For 12 crystals of two elements, the table reports density of states near the Fermi level, net spin moment per atom and degree of spin polarisation near the Fermi level as obtained from calculations with PW91. These calculations were carried out in SIESTA. The crystal structures were relaxed beforehand with PBE. Mean atomic masses are fixed by the composition. They do not depend on the calculations.

| crystal | mean atomic mass (u) | DOS within 0.2 eV of the Fermi level (states/eV per atom) | net moment per atom (μB) | degree of spin polarisation (%) |
|---|---|---|---|---|
| Ni3Pd (Cmmm) | 71 | 1.690 | 0.597 | 81.0 |
| Ni3Pd (Fm-3m) | 71 | 1.593 | 0.565 | 75.5 |
| NiPt (R-3m) | 127 | 1.529 | 0.497 | 63.2 |
| CoRu (P2/m) | 80 | 1.466 | 0.501 | 10.3 |
| Ni3Au (Fm-3m) | 93 | 1.425 | 0.390 | 71.0 |
| Co3Ag (I4/mmm) | 71 | 1.326 | 1.313 | 77.6 |
| CoPd (Fd-3m) | 83 | 1.132 | 1.068 | 74.0 |
| Co4Pd (Immm) | 68 | 1.091 | 1.452 | 74.1 |
| Fe4Co3 (R-3m) | 57 | 1.066 | 2.196 | 70.2 |
| Co5Ru3 (P-6m2) | 75 | 1.063 | 1.030 | 45.0 |
| Co5Pd3 (P-6m2) | 77 | 1.055 | 1.204 | 58.6 |
| FeNi (WC type) | 57 | 0.838 | 1.653 | 61.6 |

The data show a tendency for the mean atomic mass and the net spin moment per atom to move in opposite directions. A crystal with a higher mean atomic mass mostly has a smaller net spin moment per atom. CoPd runs against this tendency when compared with Ni3Pd (Fm-3m). Its mean atomic mass is higher, with 83 u as opposed to 71 u. Its net spin moment per atom, however, is larger, with 1.068 μB as opposed to 0.565 μB. Fe4Co3 shows the largest net spin moment per atom in the table, with 2.196 μB. Ni3Au lies at the other end, with 0.390 μB. Averaged over the 5 crystals that contain nickel, the net spin moment per atom is 0.740 μB. For the rest of the table the mean is 1.252 μB.